Estimated Vickers hardness, lattice parameter a and longitudinal speed of sound of crystals of space group Pmm2 that contain phosphorus

Here are 15 crystals of space group Pmm2 that contain phosphorus. The columns show estimated Vickers hardness, lattice parameter a and longitudinal speed of sound. These are calculated values. The method is PET-OMat-S, and the program is UPET 0.3.1.

```
crystal,estimated Vickers hardness (GPa),a (Å),longitudinal speed of sound (km/s)
B3AsP2,20.67,3.282,9.3
AlGaPN,9.94,3.513,7.2
AlGa3P3N,8.61,3.702,6.5
Al5GaAs5P,6.15,4.029,5.8
AlGaIn2AsP3,5.41,4.088,5.1
Al4SbAs2P,5.73,4.096,5.7
Ga4SbAs2P,5.57,4.107,4.6
Al3InSbAsP2,5.17,4.122,5.4
AlIn5P6,5.05,4.154,5.0
Al2In2As3P,4.91,4.157,4.9
Al2In2SbAsP2,4.70,4.165,4.8
Al6Sb3AsP2,5.19,4.168,5.4
Al6Sb3As2P,5.01,4.199,5.2
In4SbAs2P,3.73,4.414,3.9
In6Sb5P,3.00,4.614,3.5
```

B3AsP2 has the highest longitudinal speed of sound in the table, at 9.3 km/s. In6Sb5P has the lowest, at 3.5 km/s. There is a trend here. Where the longitudinal speed of sound is higher, the estimated Vickers hardness is mostly higher as well.

Not every pair fits. Al6Sb3As2P has the higher longitudinal speed of sound, 5.2 km/s compared with 4.6 km/s for Ga4SbAs2P. Its estimated Vickers hardness, 5.01 GPa, is lower than the 5.57 GPa of Ga4SbAs2P. One element moves down its group in Al4SbAs2P 5.7 km/s, Ga4SbAs2P 4.6 km/s, In4SbAs2P 3.9 km/s. Each step lowers the longitudinal speed of sound.